For 12 point defects in crystals that contain lithium I calculated the defect formation energy and density of states near the Fermi level with PBEsol in VASP. The results are in the table that follows.

| crystal | crystal structure | defect | defect formation energy (eV) | DOS within 0.4 eV of the Fermi level (states/eV per atom) |
|---|---|---|---|---|
| Li4MgHg2Ge | R3m | Li-on-Hg antisite (14-fold site), cell of 32 atoms | 0.40 | 0.261 |
| Li2CdAu | Heusler | Au-on-Li antisite, cell of 32 atoms | 0.17 | 0.276 |
| Li4Pd3Pt3B2 | P2_1 | Li-on-Pt antisite (site 1 of 3), cell of 24 atoms | 0.31 | 0.293 |
| Li3Ga2Ag3 | P-6m2 | Ga vacancy (site 2 of 2), cell of 23 atoms | 0.93 | 0.335 |
| LiZn3CdPt3 | P-4m2 | Zn vacancy (next to 4 Cd, 4 Pt and 4 Zn), cell of 31 atoms | 0.66 | 0.341 |
| Li2FeCl4 | Cmmm | Cl-on-Li antisite, cell of 28 atoms | 3.93 | 0.402 |
| LiGa2Ir | I4/mmm | Li vacancy, +1.5% biaxial strain in the (001) plane, cell of 31 atoms | 0.79 | 0.403 |
| LiIn2Ru | Heusler | Li vacancy, cell of 31 atoms | 0.76 | 0.469 |
| LiLaIn6 | P4/mmm | In vacancy (next to 8 In and 4 La), cell of 31 atoms | 0.89 | 0.478 |
| LiNb2O4 | Pnnm | Li vacancy, cell of 27 atoms | 3.27 | 0.530 |
| NaLiPt4 | F-43m | Pt-on-Li antisite, cell of 24 atoms | 2.71 | 0.565 |
| LiCoAs | P4/nmm | As-on-Co antisite, cell of 24 atoms | 1.67 | 0.585 |

In general, a higher density of states near the Fermi level goes with a higher defect formation energy in this set, with some exceptions. Not every crystal fits. Compared with the Ga vacancy in Li3Ga2Ag3, the Li vacancy in LiIn2Ru has a higher density of states near the Fermi level (0.469 states/eV per atom versus 0.335 states/eV per atom) but a lower defect formation energy (0.76 eV versus 0.93 eV). I find the highest density of states near the Fermi level for the As-on-Co antisite in LiCoAs, 0.585 states/eV per atom, and the lowest density of states near the Fermi level for the Li-on-Hg antisite in Li4MgHg2Ge, 0.261 states/eV per atom. The defects are neutral, and their energies are for atoms exchanged with the pure elements.